The table lists the maximum atomic spin moment, surface energy and density of states near the Fermi level of 12 films with (110) faces, all calculated with PBEsol in VASP 6.6.1.

```
crystal	crystal structure	film	max. spin moment of an atom (μB)	surface energy (J/m²)	DOS within 0.2 eV of the Fermi level (states/eV per atom)
MnCo2Sb(110)	Heusler	8.4 Å	3.60	1.566	0.577
FeNi3B2(110)	Fmm2	3.6 Å	2.46	2.654	0.858
La2Co3(110)	Cmce	4.3 Å	1.56	0.982	0.884
VAlCo2(110)	Heusler	6.0 Å	0.20	2.424	0.986
CoNiB(110)	Fmmm	7.1 Å	1.19	2.938	0.992
Fe4CoPt5(110)	P4/mmm	7.6 Å	3.07	2.554	1.096
CoNi2Cu2(110)	I4/mmm	5.3 Å	1.91	2.411	1.138
Co2NiPd(110)	Pmmm	8.3 Å	1.86	2.041	1.223
Ti2ZnAg(110)	P4/mmm	4.0 Å	0.82	1.711	1.261
CoNi2Pt3(110)	P4/mmm	7.5 Å	1.98	2.449	1.401
Ni3Cu2(110)	I4/mmm	5.2 Å	0.66	2.348	1.479
CoNiPdPt(110)	P4mm	5.6 Å	2.06	2.367	1.488
```

La2Co3(110) has the lowest surface energy of the set and CoNiB(110) the highest, with 0.982 J/m² and 2.938 J/m². The surface energy and the maximum atomic spin moment show no clear relation in this table. The surface energy hardly separates VAlCo2(110) from CoNi2Cu2(110), at 2.424 J/m² and 2.411 J/m², while the maximum atomic spin moment does, at 0.20 μB and 1.91 μB.